We calculated volume per atom and density for 9 crystals of two elements with PBE+SOC in the unnamed plane-wave code, and the results are collected in the table below. Keep in mind that the mean atomic mass is taken from the formula rather than calculated.

| crystal | structure | volume per atom (Å³) | density (g/cm³) | mean atomic mass (u) |
|---|---|---|---|---|
| Li2Se | antifluorite | 18.0 | 2.8 | 31.0 |
| AlN | zinc blende | 10.7 | 3.2 | 20.5 |
| BaF2 | fluorite | 20.3 | 4.8 | 58.4 |
| BaB2 | P6/mmm | 15.2 | 5.8 | 53.0 |
| AlNi | CsCl type | 12.1 | 5.9 | 42.8 |
| GaN | zinc blende | 11.8 | 5.9 | 41.9 |
| CdF2 | fluorite | 13.7 | 6.1 | 50.1 |
| CdTe | rock salt | 28.8 | 6.9 | 120.0 |
| NbAs | rock salt | 18.4 | 7.6 | 83.9 |

In most cases a higher density goes along with a higher mean atomic mass. The trend breaks for AlNi and BaF2. With 5.9 g/cm³ against 4.8 g/cm³, the density of AlNi is higher, while its mean atomic mass of 42.8 u is lower than the 58.4 u of BaF2. The lower density of BaF2 comes entirely from the space its atoms take up. Its volume per atom is 20.3 Å³, against 12.1 Å³ for AlNi, which more than cancels the heavier atoms. The density is highest for NbAs, at 7.6 g/cm³, and lowest for Li2Se, at 2.8 g/cm³.